This page collects calculated values of mean nearest-neighbour distance and formation energy for 9 crystals of space group P3m1 that contain nitrogen. All calculations were carried out in VASP with PBEsol.

```
crystal     mean nearest-neighbour distance (Å)  formation energy (eV/atom)
YIn4B3N8                                 1.8408                     −0.0187
Ga5In3N8                                 1.9835                     −0.3296
AlGa2SbN4                                1.9627                     −0.4119
NbCrCN                                   2.0834                     −0.4799
LaSc2Ga3N6                               2.2088                     −0.8808
ScAl2GaN4                                1.9260                     −1.2917
Ta3Nb3V2N8                               2.1664                     −1.3349
HfTi4CrN6                                2.1046                     −1.7067
Zr3Hf2TiN6                               2.2243                     −1.9553
```

A higher formation energy usually goes with a smaller mean nearest-neighbour distance in this table. One departure concerns Ga5In3N8 and ScAl2GaN4. The formation energy is −0.3296 eV/atom for Ga5In3N8 and −1.2917 eV/atom for ScAl2GaN4, while the mean nearest-neighbour distance is 1.9835 Å and 1.9260 Å respectively, so the mean nearest-neighbour distance of Ga5In3N8 is larger despite the higher formation energy. The formation energies range from −1.9553 eV/atom for Zr3Hf2TiN6 to −0.0187 eV/atom for YIn4B3N8. It should be kept in mind that these calculations do not establish whether each crystal can be made. Some of the crystals exist only on paper.